Calculated band gaps of crystals of space group Pna2_1

For 6 crystals of space group Pna2_1, the table gives the band gaps. These are calculated values, obtained with LAK in VASP. The atomic positions and cell shapes come from an earlier relaxation with PBEsol. The mean atomic mass is not a result of the calculations. It follows directly from the formula of each crystal.

| crystal | mean atomic mass (u) | band gap (eV) |
|---|---|---|
| MgGeN2 | 31 | 3.7 |
| LiGaO2 | 27 | 4.1 |
| AlAgO2 | 42 | 1.5 |
| SiO2 | 20 | 6.0 |
| MgSiN2 | 20 | 5.2 |
| ZnGeN2 | 42 | 2.6 |

The band gap is largest for SiO2, at 6.0 eV, and smallest for AlAgO2, at 1.5 eV. If we compare two crystals, the one with the larger band gap will in most cases have the lower mean atomic mass.